### Volume per atom and density of crystals that contain aluminium

Using PBE in VASP, the volume per atom and density were calculated for 11 crystals that contain aluminium, and the results are tabulated below. The mean atomic mass is fixed by the formula and does not depend on the calculations.

| crystal | structure | volume per atom (Å³) | density (g/cm³) | mean atomic mass (u) |
|---|---|---|---|---|
| EuAlIr | P-6m2 | 22.3 | 9.20 | 124 |
| Al3C | P6/mmm | 16.1 | 2.39 | 23 |
| AlCo | zinc blende | 9.9 | 7.18 | 43 |
| AlIn2Sb2As | I4/mmm | 30.8 | 5.17 | 96 |
| Al3N | ReO3 type | 16.1 | 2.45 | 24 |
| RbAl2 | P6/mmm | 29.8 | 2.59 | 46 |
| AlC2 | Cmme | 11.5 | 2.45 | 17 |
| CsTaAlP3 | P-6m2 | 22.3 | 5.39 | 72 |
| Na4AlPS4 | F-43m | 28.2 | 1.64 | 28 |
| Al4Pt | F-43m | 18.9 | 5.33 | 61 |
| Al3BN2 | P-4m2 | 15.6 | 2.12 | 20 |

On the whole, the mean atomic mass rises with the volume per atom. Compare Al3C with AlCo: the volume per atom is 16.1 Å³ against 9.9 Å³, so larger for Al3C, while the mean atomic mass of Al3C is lower, 23 u against 43 u. Na4AlPS4 and Al4Pt also run against the tendency. The volume per atom of Na4AlPS4 is larger (28.2 Å³ versus 18.9 Å³), but its mean atomic mass is lower than that of Al4Pt (28 u versus 61 u).